# Calculated change in volume per atom and distance to the site's neighbours of point defects in crystals that contain arsenic

To get a feel for how such data can be read, we start from a table of 11 point defects in crystals that contain arsenic. Their change in volume per atom and distance to the site's neighbours were calculated with r2SCAN in VASP 6.6.1.

```
crystal        crystal structure                      defect  change in volume (%)  mean distance to neighbours (Å)
In4As3P                     Amm2                    16.7% Sn                   3.1                           2.7373
In3AsP2                     Pmm2  Sn-doped, cell of 24 atoms                   2.8                           2.7606
Nb3AsP2                     Imm2                      25% Pb                   2.4                           2.7519
SrIn2As2                P6_3/mmc  Pb-doped, cell of 30 atoms                   1.9                           2.8381
CuAsS                       Pnma                    12.5% Zn                   1.3                           2.3877
Al3As2P                    I-4m2  Sn-doped, cell of 30 atoms                   1.1                           2.5993
Al4SbAsP2                    R3m  Ge-doped, cell of 32 atoms                   0.5                           2.4170
Al3Ga3SbAs3P2               P31m  Si-doped, cell of 36 atoms                  -0.1                           2.4070
Ga2In3As5                    R3m  Ge-doped, cell of 30 atoms                  -0.4                           2.4968
NiAs2                       Pnnm  Co-doped, cell of 24 atoms                  -0.6                           2.3389
AlIn2As3                   I-4m2   P-doped, cell of 30 atoms                  -0.7                           2.4918
```

If we sort the table by distance to the site's neighbours, Pb-doped SrIn2As2 comes out on top with 2.8381 Å, and Co-doped NiAs2 sits at the bottom with 2.3389 Å. The distance to the site's neighbours and the change in volume per atom generally go up together here: where the distance to the site's neighbours is larger, the change in volume per atom is usually larger too. An exception can be found in Ge-doped Ga2In3As5 and CuAsS with 12.5% Zn. With 2.4968 Å, Ge-doped Ga2In3As5 has a larger distance to the site's neighbours than CuAsS with 12.5% Zn with 2.3877 Å, yet its change in volume per atom (-0.4 %) is smaller than the change in volume per atom of CuAsS with 12.5% Zn (1.3 %). Another case worth looking at is Pb-doped SrIn2As2, whose distance to the site's neighbours of 2.8381 Å is larger than the 2.7373 Å of In4As3P with 16.7% Sn, while its change in volume per atom of 1.9 % is nevertheless smaller than the 3.1 % we find for In4As3P with 16.7% Sn. The mean distance to the site's neighbours is 2.6649 Å for the 5 crystals that contain indium and 2.4836 Å for the crystals that remain.